The change in volume per atom and distance to the site's neighbours of 6 point defects in crystals that contain strontium are given below. These values come from calculations with PBEsol in ABINIT.

```
crystal    crystal structure                      defect  change in volume (%)  mean distance to neighbours (Å)
Sr2Co2O5              P4/mmm                       20% N                 -0.01                            1.751
SrO                rock salt  Se-doped, cell of 32 atoms                  4.93                            2.803
Sr2N                    R-3m                       25% B                  6.02                            2.747
Sr6SiGeO2               Imm2                       25% N                  1.23                            2.502
SrF2                fluorite  Ba-doped, cell of 24 atoms                  2.88                            2.608
SrAlGeH                 P3m1  Hg-doped, cell of 72 atoms                  0.54                            2.127
```

A tendency appears when we sort by the change in volume per atom. As the change in volume per atom becomes larger, the distance to the site's neighbours mostly becomes larger. An exception to the trend: Sr2N with 25% B has a larger change in volume per atom than Se-doped SrO (6.02 % against 4.93 %), but a smaller distance to the site's neighbours (2.747 Å against 2.803 Å). Of all the crystals, Se-doped SrO has the largest distance to the site's neighbours, with 2.803 Å. At the other end stands Sr2Co2O5 with 20% N, with 1.751 Å.